### Sheets that contain cadmium: ionisation energy and minimum direct gap

The table below gives calculated values of the ionisation energy and minimum direct gap for 11 sheets that contain cadmium. All calculations used PBE+D3(BJ) as implemented in VASP.

| crystal | form | ionisation energy (eV) | minimum direct gap (eV) |
|---|---|---|---|
| ZnCdP2S6 | single layer | 6.13 | 2.568 |
| CaCdH4O4 | 3 layers | 4.55 | 2.818 |
| CdI2 | parallel, I over a deeper I | 6.25 | 2.530 |
| Cd2HgCl6 | single layer | 7.69 | 2.893 |
| ZnCd3Se4 | 2 layers | 5.88 | 1.432 |
| CdH2O2 | single layer | 4.47 | 2.266 |
| MgCdCl4 | 5 layers | 7.85 | 3.979 |
| CdBr2 | single layer | 7.21 | 3.277 |
| CdSbSe3 | single layer | 5.71 | 0.895 |
| CdI2O6 | single layer | 6.42 | 3.499 |
| CdCl2 | parallel, Cl over Cl | 7.97 | 3.802 |

At 7.97 eV, the ionisation energy of CdCl2 is the highest in the table. That of CdH2O2, 4.47 eV, is the lowest. There is a clear tendency for the ionisation energy to be higher in crystals whose minimum direct gap is larger.

One departure from this trend involves CaCdH4O4 and CdI2: although the minimum direct gap of CaCdH4O4 is larger (2.818 eV versus 2.530 eV), its ionisation energy, 4.55 eV, is lower than that of CdI2, 6.25 eV. In CdH2O2 and CdSbSe3 we find one more exception: CdH2O2 has the larger minimum direct gap (2.266 eV vs. 0.895 eV), while its ionisation energy is lower (4.47 eV vs. 5.71 eV). A mean ionisation energy of 7.84 eV is found for the 3 crystals that contain chlorine, and one of 5.83 eV for all others.